### Table of defect formation energy, gap between filled and empty levels and maximum atomic spin moment for point defects in crystals that contain sodium

We calculated the defect formation energy, gap between filled and empty levels and maximum atomic spin moment of 12 point defects in crystals that contain sodium with r2SCAN, using GPAW 26.7.0, and collected the results in this table.

| crystal | crystal structure | defect | defect formation energy (eV) | gap between filled and empty levels (eV) | max. spin moment of an atom (μB) |
|---|---|---|---|---|---|
| NaReO4 | I4_1/a | Na vacancy, cell of 23 atoms | 6.3 | 0.00 | 0.054 |
| NaH | rock salt | Na vacancy, cell of 53 atoms | 2.9 | 0.00 | 0.024 |
| NaLi3S2 | Fd-3m | S interstitial, cell of 25 atoms | 2.8 | 0.00 | 0.359 |
| NaGaSe2 | I4/mcm | Ga vacancy, cell of 31 atoms | 4.7 | 0.00 | 0.287 |
| Na3P | P6_3/mmc | Na vacancy (9-fold site), cell of 23 atoms | 0.9 | 0.00 | 0.111 |
| NaNO2 | Imm2 | Na vacancy, cell of 31 atoms | 4.5 | 0.09 | 0.164 |
| Na3AgS2 | Ibam | S-on-Ag antisite, cell of 24 atoms | 1.3 | 0.46 | 0.252 |
| KNa4Cl5 | R-3m | Cl vacancy (site 1 of 3), cell of 29 atoms | 4.9 | 0.47 | 0.013 |
| Na3BrCl2 | I4/mmm | Cl vacancy, cell of 29 atoms | 4.9 | 0.59 | 0.018 |
| Na3BiO4 | P2/c | Na vacancy (site 3 of 3), cell of 31 atoms | 4.5 | 0.66 | 0.311 |
| NaAlI4 | Pnma | I vacancy (site 1 of 3), cell of 23 atoms | 2.8 | 1.51 | 0.218 |
| NaH2N | Fddd | N interstitial, cell of 33 atoms | 1.6 | 1.92 | 0.196 |

For this set, the defect formation energy and the gap between filled and empty levels look largely unrelated.

The defects are neutral, and their energies are for atoms exchanged with the pure elements.